Unnamed-code calculations with r2SCAN gave the formation energy, lattice parameter b and mean nearest-neighbour distance of the 6 crystals of space group Pna2_1 that contain nitrogen set out in the table.

| crystal | formation energy (eV/atom) | b (Å) | mean nearest-neighbour distance (Å) |
|---|---|---|---|
| CdGeN2 | -0.105 | 6.892 | 1.9532 |
| ScAlN2 | -1.739 | 6.757 | 1.9332 |
| ZnSnN2 | -0.087 | 6.733 | 2.0497 |
| CdSiN2 | -0.733 | 6.715 | 1.8714 |
| MgGeN2 | -0.734 | 6.606 | 1.9104 |
| ZnGeN2 | -0.335 | 6.425 | 1.8979 |

The lattice parameter b is largest for CdGeN2 (6.892 Å) and smallest for ZnGeN2 (6.425 Å). There is a general tendency in the table for a larger lattice parameter b to go with a larger mean nearest-neighbour distance, although it does not hold for every pair. It does not hold for CdGeN2 against ZnSnN2: lattice parameter b 6.892 Å against 6.733 Å, but mean nearest-neighbour distance 1.9532 Å against 2.0497 Å, so the mean nearest-neighbour distance of CdGeN2 is smaller.